Calculations with PET-OMAD-S in UPET supplied the Grüneisen parameter, Young's modulus and transverse speed of sound of the 10 crystals that contain chlorine shown in the table.

| crystal | structure | Grüneisen parameter at 300 K | Young's modulus (GPa) | transverse speed of sound (km/s) |
|---|---|---|---|---|
| CaCl2 | Pbcn | 0.542 | 27.15 | 2.10 |
| Rb4BrCl3 | Pm-3m | 1.678 | 20.48 | 1.63 |
| Na2BrCl | P4/mmm | 1.779 | 33.98 | 2.21 |
| NaAg3Cl4 | Pm-3m | 1.722 | 30.18 | 1.48 |
| Sr2H2BrCl | P4mm | 1.762 | 53.25 | 2.28 |
| CaCl2 | fluorite | 2.123 | 39.58 | 2.41 |
| BaSrCl4 | P4/mmm | 2.053 | 31.70 | 1.85 |
| RbK3Cl4 | Pm-3m | 1.668 | 23.96 | 2.04 |
| Sr4H4Br3Cl | I4mm | 1.818 | 54.04 | 2.24 |
| K4H3Cl | Pm-3m | 0.531 | 26.36 | 2.58 |

CaCl2 (fluorite) shows the largest Grüneisen parameter in the table (2.123), while K4H3Cl shows the smallest Grüneisen parameter (0.531). A higher Young's modulus tends to go with a larger Grüneisen parameter, although not in every case. Sr2H2BrCl has a higher Young's modulus than BaSrCl4 (53.25 GPa against 31.70 GPa), yet its Grüneisen parameter is smaller, at 1.762 against 2.053. Another counterexample is CaCl2 (Pbcn), whose Young's modulus is higher than that of Rb4BrCl3 (27.15 GPa against 20.48 GPa), while its Grüneisen parameter, at 0.542, is smaller than the 1.678 of Rb4BrCl3.